Ionisation energy and minimum direct gap of films that contain gallium

Below you'll find ionisation energy and minimum direct gap of 11 films that contain gallium, as calculated with vdW-DF-cx in SIESTA 5.4.2. Structures came from an earlier relaxation with PBE.

| crystal | crystal structure | film | ionisation energy (eV) | minimum direct gap (eV) |
|---|---|---|---|---|
| Al3Ga2N5(11-20) | – | 8 Å, Ga at the surface | 5.936 | 2.36 |
| Ga2InAs3(11-20) | P3m1 | 4.2 Å | 5.209 | 1.85 |
| Ga3AlN4(10-10) | – | 11 Å, Al at the surface | 5.437 | 1.71 |
| GaN(10-10) | – | 11 Å, Ga at the surface | 5.643 | 1.56 |
| ScGa3N4(10-10) | – | 11 Å, Sc at the surface | 3.146 | 1.48 |
| GaInSb2(11-20) | P3m1 | 6.8 Å | 4.831 | 0.98 |
| AlGa2SbAs2(100) | I-4m2 | 8.4 Å | 4.734 | 0.87 |
| GaInN2(11-20) | R3m | 5.1 Å | 5.057 | 0.63 |
| GaIn3Sb4(010) | Cm | 11.5 Å | 4.472 | 0.53 |
| Ga2SbAs(010) | Pmc2_1 | 7.3 Å | 4.436 | 0.47 |
| Ga3InN4(10-10) | – | 11 Å, In at the surface | 4.723 | 0.43 |

There is a tendency for ionisation energy and minimum direct gap to rise together: where the ionisation energy is higher, the minimum direct gap is usually larger too. GaInN2(11-20) goes against this: its ionisation energy is higher than that of ScGa3N4(10-10) (5.057 eV against 3.146 eV), yet its minimum direct gap is smaller, 0.63 eV against 1.48 eV.